**Change in volume per atom and distance to the site's neighbours of point defects in crystals that contain tellurium**

Using the unnamed code at the r2SCAN level, we obtained the change in volume per atom and distance to the site's neighbours of 7 point defects in crystals that contain tellurium, as listed below.

<table>
<tr><th>crystal</th><th>crystal structure</th><th>defect</th><th>change in volume (%)</th><th>mean distance to neighbours (Å)</th></tr>
<tr><td>Ag2HgGeTe3S</td><td>Cm</td><td>P-doped, cell of 32 atoms</td><td>-0.646</td><td>2.376</td></tr>
<tr><td>Mg2Zn2Hg3Te7</td><td>Cm</td><td>In-doped, cell of 28 atoms</td><td>2.755</td><td>2.897</td></tr>
<tr><td>Y4TeSe2</td><td>R-3m</td><td>12.5% P</td><td>-0.262</td><td>2.762</td></tr>
<tr><td>Zr5Te4</td><td>I4/m</td><td>P-doped, cell of 27 atoms</td><td>-0.990</td><td>2.711</td></tr>
<tr><td>Ga2Te5</td><td>I4/m</td><td>Hg-doped, cell of 56 atoms</td><td>-0.021</td><td>2.835</td></tr>
<tr><td>HgTe</td><td>zinc blende</td><td>25% I</td><td>8.419</td><td>3.166</td></tr>
<tr><td>TaTe4</td><td>P4/mcc</td><td>W-doped, cell of 40 atoms</td><td>-0.182</td><td>2.853</td></tr>
</table>

HgTe with 25% I shows the largest distance to the site's neighbours in the set, 3.166 Å, and P-doped Ag2HgGeTe3S the smallest, 2.376 Å. There is a clear tendency for the change in volume per atom to be larger in crystals whose distance to the site's neighbours is larger. One departure from this trend involves P-doped Zr5Te4 and P-doped Ag2HgGeTe3S: although the distance to the site's neighbours of P-doped Zr5Te4 is larger (2.711 Å versus 2.376 Å), its change in volume per atom, -0.990 %, is smaller than that of P-doped Ag2HgGeTe3S, -0.646 %.